### Results for films that contain nickel: mean nearest-neighbour distance and density of states near the Fermi level

The values in this table were calculated, not taken from elsewhere: mean nearest-neighbour distance and density of states near the Fermi level for 11 films that contain nickel, from vdW-DF-cx runs in SIESTA.

| crystal | crystal structure | film | mean nearest-neighbour distance (Å) | DOS within 0.2 eV of the Fermi level (states/eV per atom) |
|---|---|---|---|---|
| HfCoNiSi2(100) | I-4m2 | 3.7 Å | 2.268 | 0.60 |
| MnNi(110) | CsCl type | 6.2 Å | 2.435 | 0.80 |
| NiPt(110) | P4/mmm | 5.7 Å | 2.573 | 1.73 |
| FeNiPt2(110) | – | 8 Å, Ni at the surface | 2.544 | 0.86 |
| Co3Ni(110) | P4/mmm | 5.2 Å | 2.417 | 1.50 |
| AlNi2Pt2Si3(010) | – | 11 Å, Al at the surface | 2.359 | 0.45 |
| Al4Ni3(001) | C2/m | 4.5 Å | 2.410 | 0.57 |
| NiGe(010) | Pnma | 3.5 Å | 2.401 | 0.65 |
| Ni2Pt2Si3Ge(010) | – | 11 Å, Ge at the surface | 2.375 | 0.39 |
| NiPtSi2(010) | – | 11 Å, Si at the surface | 2.348 | 0.34 |
| NiSi2(111) | fluorite | 12.4 Å | 2.335 | 0.33 |

Of all the crystals in the table, NiPt(110) came out with the largest mean nearest-neighbour distance, 2.573 Å, while HfCoNiSi2(100) came out with the smallest mean nearest-neighbour distance, 2.268 Å. There was a general tendency for a larger mean nearest-neighbour distance to go with a higher density of states near the Fermi level. This did not hold for Ni2Pt2Si3Ge(010) compared with HfCoNiSi2(100). With a larger mean nearest-neighbour distance of 2.375 Å against 2.268 Å, Ni2Pt2Si3Ge(010) still had a lower density of states near the Fermi level, 0.39 states/eV per atom against 0.60 states/eV per atom. A close pair in mean nearest-neighbour distance was Co3Ni(110) and Al4Ni3(001), at 2.417 Å and 2.410 Å. Their density of states near the Fermi level was not close at all: 1.50 states/eV per atom and 0.57 states/eV per atom.